**Crystals of space group P6_3/mmc compared by density, volume per atom and minimum direct gap**

I run AM05 calculations in SIESTA 5.4.2 for 10 crystals of space group P6_3/mmc, and the table shows the resulting density, volume per atom and minimum direct gap. The column with the mean atomic mass needs no calculation beyond the formula.

| crystal | density (g/cm³) | volume per atom (Å³) | minimum direct gap (eV) | mean atomic mass (u) |
|---|---|---|---|---|
| CuScO2 | 4.611 | 12.650 | 2.452 | 35 |
| WN2 | 12.411 | 9.448 | 1.792 | 71 |
| ScAgO2 | 5.612 | 13.672 | 2.587 | 46 |
| GaCuO2 | 6.201 | 11.064 | 1.563 | 41 |
| AlCuO2 | 5.084 | 10.005 | 2.630 | 31 |
| InCuO2 | 6.275 | 13.916 | 0.600 | 53 |
| C | 3.489 | 5.717 | 4.942 | 12 |
| ScAuO2 | 8.351 | 13.617 | 2.126 | 68 |
| LaN | 5.960 | 21.302 | 0.282 | 76 |
| YN | 5.054 | 16.907 | 0.849 | 51 |

The density ranges from 3.489 g/cm³ for C up to 12.411 g/cm³ for WN2. The density and the mean atomic mass mostly go together. A higher density usually comes with a higher mean atomic mass. Against this tendency, GaCuO2 has a higher density than YN (6.201 g/cm³ against 5.054 g/cm³) and yet a lower mean atomic mass (41 u against 51 u). Even with its heavier atoms, YN has the lower density. Each atom takes up 16.907 Å³, compared with 11.064 Å³ in GaCuO2, and that settles it. InCuO2 and LaN break the trend too: InCuO2 has the higher density (6.275 g/cm³ against 5.960 g/cm³), yet its mean atomic mass of 53 u is lower than the 76 u of LaN. Although LaN has heavier atoms than InCuO2, it is the less dense of the two. Its volume per atom is 21.302 Å³ compared with 13.916 Å³, and that outweighs the extra mass. With one element going down a group (AlCuO2 5.084 g/cm³, GaCuO2 6.201 g/cm³, InCuO2 6.275 g/cm³), the density rises step by step.